**Minimum direct gap and volume per atom in crystals of space group R-3m**

For 7 crystals of space group R-3m, we calculated the minimum direct gap and volume per atom with WC, using Quantum ESPRESSO. The results are collected in the table that follows.

```
crystal  minimum direct gap (eV)  volume per atom (Å³)
Cs2O                        1.47                35.247
NaP3                        0.75                30.754
NaN3                        4.45                14.924
InAlN2                      2.18                10.457
ZrRuN2                      0.71                10.419
B6P                         2.42                 8.697
LiCoO2                      1.16                 7.939
```

Of all the crystals in the table, Cs2O has the largest volume per atom, at 35.247 Å³, and LiCoO2 has the smallest, at 7.939 Å³. There is no evident pattern connecting the volume per atom with the minimum direct gap among these crystals.